# Table: mean nearest-neighbour distance and surface energy of films with (0001) faces

Below are the mean nearest-neighbour distance and surface energy of 8 films with (0001) faces. All values come from MEAM calculations run in LAMMPS.

```
crystal,crystal structure,film,mean nearest-neighbour distance (Å),surface energy (J/m²)
Rh(0001),hcp,6.6 Å,2.682,2.53
Co(0001),hcp,8.0 Å,2.451,2.10
TiPd3(0001),P6_3/mmc,4.5 Å,2.734,2.02
Ni(0001),hcp,10.2 Å,2.486,1.60
Pd(0001),hcp,9.3 Å,2.741,1.38
Ag(0001),P6_3/mmc,16.4 Å,2.855,0.83
Li(0001),hcp,10.0 Å,3.016,0.37
Pb(0001),hcp,5.8 Å,3.344,0.34
```

- Across the table, Rh(0001) is at the top end of the surface energy range with 2.53 J/m², and Pb(0001) is at the bottom end with 0.34 J/m².
- In general, a larger mean nearest-neighbour distance goes with a lower surface energy in this table.
- The tendency does not hold for Rh(0001) and Co(0001). Although Rh(0001) has a larger mean nearest-neighbour distance (2.682 Å against 2.451 Å), its surface energy is higher (2.53 J/m² against 2.10 J/m²).